Point defects in crystals that contain silicon, calculated maximum shift of a host atom and maximum gap near the Fermi level

We calculated maximum shift of a host atom and maximum gap near the Fermi level for 12 point defects in crystals that contain silicon with PBE, using Quantum ESPRESSO 7.5. The table gives the results.

```
crystal	crystal structure	defect	max. shift of a host atom (Å)	max. gap near the Fermi level (eV)
HfSiGe2O8	P2	Ge vacancy (site 1 of 2), cell of 23 atoms	0.36	3.19
SiGe3O8	P2	O vacancy (site 2 of 4), cell of 23 atoms	0.32	1.58
CdSiN2	R3m	Si interstitial, cell of 29 atoms	0.94	0.66
Hf5SiN8	F-43m	Si-on-N antisite (next to 4 Hf), cell of 28 atoms	1.19	0.32
SiC	P6_3mc	O interstitial, +4.5% biaxial strain in the (0001) plane, cell of 33 atoms	0.41	1.55
TiPtSi	I-4m2	Pt vacancy, −0.8% biaxial strain in the (001) plane, cell of 23 atoms	0.29	0.60
SiO2	C2	O vacancy (site 4 of 8), cell of 23 atoms	0.39	4.76
Si2GeN4	P2_1/m	Ge vacancy, cell of 27 atoms	0.15	2.58
Si3Ge3N8	Pm	Ge interstitial, cell of 29 atoms	0.51	1.93
SiGe5N8	Pm	N vacancy (site 3 of 8), cell of 27 atoms	0.14	0.44
TiSiO4	Cmmm	O vacancy (next to 2 Si and 1 Ti), cell of 23 atoms	0.34	1.50
Si3N4	Fd-3m	N interstitial, cell of 29 atoms	0.64	0.53
```

The maximum gap near the Fermi level and the maximum shift of a host atom show no clear relation in this table. The maximum gap near the Fermi level ranges from 0.32 eV for the Si-on-N antisite in Hf5SiN8 to 4.76 eV for the O vacancy in SiO2.